Crystals that contain antimony: calculated minimum direct gaps

I ran WC calculations in GPAW for 13 crystals that contain antimony, and the table gives the minimum direct gaps that came out of them. For the structures themselves I relied on a prior relaxation with PBE. I did not calculate the mean atomic mass. It comes directly from the chemical formula.

```json
[
  {"crystal": "Li16Sb2N8O", "structure": "R-3", "mean atomic mass (u)": 17.9, "minimum direct gap (eV)": 2.3},
  {"crystal": "Li2NbSbO6", "structure": "R-3", "mean atomic mass (u)": 32.5, "minimum direct gap (eV)": 3.1},
  {"crystal": "KV2SbO8", "structure": "R-3", "mean atomic mass (u)": 32.6, "minimum direct gap (eV)": 2.5},
  {"crystal": "Al8SbP7", "structure": "Cm", "mean atomic mass (u)": 34.7, "minimum direct gap (eV)": 0.5},
  {"crystal": "GaSbO4", "structure": "P3_121", "mean atomic mass (u)": 42.6, "minimum direct gap (eV)": 2.2},
  {"crystal": "AlB4SbAs4", "structure": "Cm", "mean atomic mass (u)": 49.2, "minimum direct gap (eV)": 0.8},
  {"crystal": "Na2Sr6BiSbO12", "structure": "R-3", "mean atomic mass (u)": 49.7, "minimum direct gap (eV)": 2.2},
  {"crystal": "Al3Sb2As", "structure": "P-4m2", "mean atomic mass (u)": 66.6, "minimum direct gap (eV)": 0.7},
  {"crystal": "Ca4BiSbO", "structure": "I4mm", "mean atomic mass (u)": 72.4, "minimum direct gap (eV)": 1.2},
  {"crystal": "AlGaBSb3", "structure": "C222_1", "mean atomic mass (u)": 78.8, "minimum direct gap (eV)": 0.5},
  {"crystal": "Na2Pb6BiSbO12", "structure": "R-3", "mean atomic mass (u)": 82.4, "minimum direct gap (eV)": 1.2},
  {"crystal": "Ag6BiSbSe6", "structure": "R3", "mean atomic mass (u)": 103.7, "minimum direct gap (eV)": 1.1},
  {"crystal": "BiSbTe2Se", "structure": "Cm", "mean atomic mass (u)": 133.0, "minimum direct gap (eV)": 0.3}
]
```

The minimum direct gap ranges from 0.3 eV for BiSbTe2Se to 3.1 eV for Li2NbSbO6. As a tendency, the minimum direct gap falls as the mean atomic mass rises in this table.

Compare Ca4BiSbO with Al8SbP7. Although Ca4BiSbO has the higher mean atomic mass, 72.4 u against 34.7 u, its minimum direct gap of 1.2 eV is larger than that of Al8SbP7, 0.5 eV. Comparing Na2Pb6BiSbO12 with Al3Sb2As gives another exception. With 82.4 u against 66.6 u, the mean atomic mass of Na2Pb6BiSbO12 is higher, whereas its minimum direct gap is larger: 1.2 eV against 0.7 eV. I find almost the same mean atomic mass for AlB4SbAs4 and Na2Sr6BiSbO12, 49.2 u against 49.7 u, while the minimum direct gap differs clearly: 0.8 eV against 2.2 eV.